We calculate the band gap and volume per atom of 12 crystals that contain bismuth with r2SCAN+rVV10, using the unnamed plane-wave code, and collect the results below.

| crystal | band gap (eV) | volume per atom (Å³) |
|---|---|---|
| BiI (rock salt) | 0.00 | 37.03 |
| Bi5SbTe3Se3 (P3m1) | 0.00 | 32.00 |
| Bi3Se4 (R-3m) | 0.00 | 29.09 |
| Pb4Bi2O (I4/mmm) | 0.00 | 28.87 |
| GeBiSbS4 (R3m) | 0.27 | 23.94 |
| In4Ag3Bi (Pm) | 0.00 | 23.38 |
| AuBi (P4/mmm) | 0.00 | 23.24 |
| Y3BiSe2O4 (Amm2) | 2.19 | 17.58 |
| Bi2SeO5 (Aem2) | 3.32 | 15.74 |
| NiCu2Bi (Heusler) | 0.00 | 14.87 |
| KTi2BiO6 (I-42m) | 2.53 | 11.66 |
| ScAl2BiO6 (R3) | 3.45 | 10.31 |

A larger volume per atom usually goes with a smaller band gap in this set. One exception is GeBiSbS4 compared with NiCu2Bi. Its volume per atom is larger (23.94 Å³ against 14.87 Å³), while its band gap is larger (0.27 eV against 0.00 eV).